### Crystals of four elements: band gaps

Calculations with HSE06 in VASP 6.6.1 provided the band gaps for the 8 crystals of four elements in the following table. No calculation is needed for the mean atomic mass, which is determined by the formula.

| crystal | band gap (eV) | mean atomic mass (u) |
|---|---|---|
| Lu3Si5N9O (Pbcm) | 4.1 | 44.86 |
| AlCdSbSe (R3m) | 1.2 | 85.03 |
| BeAg2SiS4 (P1) | 2.9 | 47.63 |
| La2MgTiO6 (R-3) | 5.0 | 44.60 |
| ZnBeTeSe (Pmm2) | 2.3 | 70.24 |
| Al2CuAgTe4 (I-4) | 2.1 | 91.97 |
| ZrAl2PbO6 (R32) | 3.3 | 44.84 |
| Mg5TeSe2S2 (Cm) | 2.6 | 47.12 |

The band gap ranges from 1.2 eV for AlCdSbSe to 5.0 eV for La2MgTiO6. In general, a higher mean atomic mass goes with a smaller band gap in this table, though not in every case. For Lu3Si5N9O and ZrAl2PbO6, the tendency is reversed. Although Lu3Si5N9O has the higher mean atomic mass (44.86 u against 44.84 u), its band gap of 4.1 eV is larger than that of ZrAl2PbO6, 3.3 eV. A close match in mean atomic mass does not mean a close match in band gap: La2MgTiO6 and ZrAl2PbO6 have 44.60 u and 44.84 u, but 5.0 eV and 3.3 eV. Averaged over the 3 crystals that contain oxygen, the band gap is 4.1 eV, compared with 2.2 eV for the rest.